### Crystals that contain oxygen and their maximum zone-centre phonon frequency without LO shift, transverse speed of sound, Young's modulus and Poisson's ratio

We use MACE with MACE-MPA-0 to calculate the maximum zone-centre phonon frequency without LO shift, transverse speed of sound, Young's modulus and Poisson's ratio of 6 crystals that contain oxygen. The table shows the results.

| crystal | structure | max. phonon at Γ, no LO shift (cm⁻¹) | transverse speed of sound (km/s) | Young's modulus (GPa) | Poisson's ratio |
|---|---|---|---|---|---|
| ZnCdSn2O4 | Pm | 455 | 1.583 | 42 | 0.368 |
| Ba2ZrSnO6 | Fm-3m | 716 | 3.606 | 209 | 0.252 |
| LaYAl2O6 | P4/mmm | 738 | 4.583 | 305 | 0.238 |
| BaCaHf2O6 | Pmm2 | 773 | 3.162 | 186 | 0.285 |
| ZnSiO3 | R32 | 784 | 3.898 | 207 | 0.331 |
| ScInSi2O7 | C2 | 1083 | 3.992 | 170 | 0.311 |

The Young's modulus and the Poisson's ratio mostly move in opposite directions: a higher Young's modulus usually comes with a lower Poisson's ratio. ZnSiO3 does not follow this trend. Its Young's modulus is higher than that of BaCaHf2O6 (207 GPa against 186 GPa), but its Poisson's ratio is higher (0.331 against 0.285).